Table 1 lists the density of states near the Fermi level and work function of 13 films that contain tungsten, calculated at the PBE level with SIESTA. The crystal structures used here had previously been relaxed with PBEsol.

```
crystal         crystal structure                     film  DOS within 0.2 eV of the Fermi level (states/eV per atom)  work function (eV)
TiWGe(10-10)                P-62m                    6.1 Å                                                        0.9                3.91
W3Si5Ge(010)                   Cm                    6.8 Å                                                        0.7                4.20
Nb2W5(001)                   C2/m                   15.7 Å                                                        0.7                3.29
TiWPC(11-20)                  R3m                    9.4 Å                                                        0.6                4.04
TaW6(001)                    C2/m                   14.0 Å                                                        0.6                3.52
W2SiGe(11-20)               P-6m2                    9.4 Å                                                        0.5                4.39
WMoSi4(100)                  C2/m                    7.8 Å                                                        0.5                4.39
Ta2W3Si10(110)                  –  11 Å, Ta at the surface                                                        0.5                3.56
WP2(110)                     C2/m                    8.7 Å                                                        0.5                4.86
TaWN2(11-20)                P-6m2                    7.2 Å                                                        0.4                4.16
W2MoSi6(110)                 Fmmm                    7.8 Å                                                        0.4                4.65
IrWO4(010)                   Cmmm                   10.0 Å                                                        0.4                4.62
IrWO5(010)                   Amm2                    3.9 Å                                                        0.3                5.52
```

A higher density of states near the Fermi level mostly goes together with a smaller work function. One departure from this trend involves W3Si5Ge(010) and Ta2W3Si10(110): although the density of states near the Fermi level of W3Si5Ge(010) is higher (0.7 states/eV per atom versus 0.5 states/eV per atom), its work function, 4.20 eV, is larger than that of Ta2W3Si10(110), 3.56 eV.

Averaged over the 3 crystals that contain tantalum, the work function is 3.75 eV. The remaining ones average 4.39 eV. At 5.52 eV, the work function of IrWO5(010) is the largest in the table. That of Nb2W5(001), 3.29 eV, is the smallest.